With r2SCAN in VASP 6.6.1, the formation energy, volume per atom and density were calculated for 8 crystals that contain nitrogen. The results are listed in the table. Unlike the other columns, the mean atomic mass is taken from the formula. No calculation is needed for it.

```
crystal     structure  formation energy (eV/atom)  volume per atom (Å³)  density (g/cm³)  mean atomic mass (u)
Al3B3PN5         P3m1                     -0.8221                   9.5              3.1                    18
Al5InN6            Cm                     -1.3760                  11.2              4.1                    28
YSc2AlInN5       C2/m                     -1.4630                  11.7              5.5                    39
Zr2CN4          P-3m1                     -1.3474                  12.6              4.7                    36
TiTaN            P31m                     -1.2841                  12.7             10.5                    81
CaMgHN          I-4m2                     -0.7350                  13.3              2.5                    20
CrNO4            Cmcm                     -0.8633                  13.6              2.6                    22
LiAuPbN2        P-4m2                      0.6999                  15.1              9.6                    88
```

At the top of the range in density stands TiTaN, with 10.5 g/cm³. At the bottom stands CaMgHN, with 2.5 g/cm³. Crystals with a higher density mostly have a higher mean atomic mass as well. This is a tendency, not a strict rule. Al3B3PN5 is an exception. Its density is higher than that of CaMgHN (3.1 g/cm³ against 2.5 g/cm³). Yet its mean atomic mass, 18 u, is lower than that of CaMgHN, 20 u. In CaMgHN, the atoms are heavier on average than in Al3B3PN5. They also take up more room, with 13.3 Å³ per atom against 9.5 Å³. Because density is mean atomic mass divided by volume per atom, this larger volume makes CaMgHN the less dense of the two.